## A table of c-axis product of resistivity and mean free path, phonon-limited resistivity at 300 K, density and volume per atom for crystals of space group R-3m

Here we look at 16 crystals of space group R-3m. For each of them the table gives the c-axis product of resistivity and mean free path, phonon-limited resistivity at 300 K, density and volume per atom, calculated with r2SCAN in the unnamed plane-wave code.

\begin{tabular}{lrrrr}
\hline
crystal & c-axis product of resistivity and mean free path (×10⁻¹⁶ Ω m²) & resistivity from phonons at 300 K (μΩ cm) & density (g/cm³) & volume per atom (Å³) \\
\hline
NiIr & 3.92 & 9.9 & 16.6 & 12.56 \\
CuPt & 15.27 & 3.3 & 15.8 & 13.61 \\
Ru & 8.76 & 11.7 & 12.4 & 13.53 \\
Pd & 8.05 & 16.9 & 11.8 & 14.96 \\
Hf2InC & 70.23 & 12.5 & 11.4 & 17.57 \\
Hf2Al3Ir & 12.90 & 24.3 & 10.5 & 16.60 \\
LaHfN2 & 18.04 & 21.6 & 10.0 & 14.31 \\
YHfN2 & 10.81 & 12.3 & 9.5 & 12.88 \\
ScHfN2 & 10.26 & 10.9 & 9.1 & 11.47 \\
Zr3Mo2 & 9.11 & 54.4 & 7.9 & 19.69 \\
Nb2GaC & 12.11 & 33.3 & 7.6 & 14.60 \\
V2GaC & 11.82 & 24.6 & 6.4 & 11.90 \\
Zr2C & 26.39 & 25.5 & 6.2 & 17.35 \\
Sc2AsTe & 37.25 & 24.6 & 5.3 & 22.94 \\
Ti3N2 & 16.14 & 42.1 & 5.1 & 11.15 \\
Sc2GeSe & 52.19 & 25.3 & 4.8 & 20.90 \\
\hline
\end{tabular}

If we compare the phonon-limited resistivity at 300 K with the density, we see a general tendency for a higher phonon-limited resistivity at 300 K to come with a lower density. Pd and ScHfN2 are one example that goes against this tendency. Pd has the higher phonon-limited resistivity at 300 K (16.9 μΩ cm against 10.9 μΩ cm), but its density is higher: 11.8 g/cm³ against 9.1 g/cm³. Although Hf2Al3Ir and Sc2AsTe differ little in phonon-limited resistivity at 300 K (24.3 μΩ cm against 24.6 μΩ cm), their densities are clearly apart: 10.5 g/cm³ against 5.3 g/cm³.